Calculated density of states near the Fermi level and Fermi velocity of crystals of space group Cmmm

The table lists the density of states near the Fermi level and Fermi velocity of 6 crystals of space group Cmmm, as calculated with PBE in CP2K. The geometries were taken from an earlier relaxation with LDA. The column of mean atomic mass is taken from the formulae and does not depend on the calculations.

```
crystal	DOS within 0.2 eV of the Fermi level (states/eV per atom)	mean atomic mass (u)	mean Fermi velocity (×10⁵ m/s)
TiTaSi2	0.51	71.25	4.61
NbW	0.57	138.37	8.19
TaW	0.69	182.39	6.87
MnNi2Cu	0.91	58.97	3.00
Ni2CuRu	1.37	70.50	2.44
MnFe3	1.63	55.62	3.01
```

In most cases, the density of states near the Fermi level is lower where the mean atomic mass is higher. An exception is formed by TaW and TiTaSi2: TaW has the higher mean atomic mass (182.39 u against 71.25 u), yet its density of states near the Fermi level is higher (0.69 states/eV per atom against 0.51 states/eV per atom). With 1.63 states/eV per atom, the density of states near the Fermi level of MnFe3 is the highest in the table. That of TiTaSi2, 0.51 states/eV per atom, is the lowest.